Minimum direct gap and electron affinity for films with (10-11) faces

The table lists the minimum direct gap and electron affinity of 18 films with (10-11) faces, calculated with PBE in VASP 6.6.1.

\begin{tabular}{lrrrr}
\hline
crystal & crystal structure & film & minimum direct gap (eV) & electron affinity (eV) \\
\hline
Sb(10-11) & R-3m & 3.6 Å & 0.3 & 4.608 \\
Ge(10-11) & P6\_3/mmc & 17.1 Å, H-capped & 0.3 & 3.968 \\
Ca2Zn3SnSb4(10-11) & – & 14 Å, Sn at the surface & 0.4 & 3.316 \\
Rb2O(10-11) & R-3m & 10.9 Å & 0.4 & 1.464 \\
CaZn2Sb2(10-11) & – & 14 Å, Zn at the surface & 0.5 & 3.620 \\
Ca2Zn3CdSb4(10-11) & – & 14 Å, Cd at the surface & 0.5 & 3.517 \\
Hf2P2S(10-11) & P-3m1 & 6.2 Å & 0.6 & 3.328 \\
Si(10-11) & R-3 & 10.5 Å, H-capped & 0.9 & 3.908 \\
BaCd2P2(10-11) & P-3m1 & 6.9 Å & 1.1 & 2.575 \\
Li2SnN2(10-11) & P-3m1 & 7.6 Å & 1.4 & 2.664 \\
MgAl2C2(10-11) & P-3m1 & 5.2 Å & 1.5 & 2.358 \\
Al4C3(10-11) & R-3m & 11.5 Å & 1.6 & 2.779 \\
NaSbO3(10-11) & R-3 & 13.5 Å & 1.8 & 4.519 \\
C(10-11) & P6\_3/mmc & 16.4 Å, H-capped & 2.1 & 0.853 \\
Ga2O3(10-11) & R-3c & 6.3 Å & 2.4 & 5.211 \\
Li2Nb2SO5(10-11) & – & 9 Å, S at the surface & 2.5 & 4.504 \\
Al2O3(10-11) & R-3c & 9.9 Å & 3.7 & 3.471 \\
NaNbO3(10-11) & R-3 & 13.4 Å & 4.0 & 2.670 \\
\hline
\end{tabular}

Of all entries, Ga2O3(10-11) shows the largest electron affinity (5.211 eV) and C(10-11) the smallest electron affinity (0.853 eV). Across these crystals, the electron affinity does not follow the minimum direct gap in any clear way. Averaged over the 3 crystals that contain carbon, the electron affinity is 1.997 eV. Averaged over the others, it is 3.556 eV.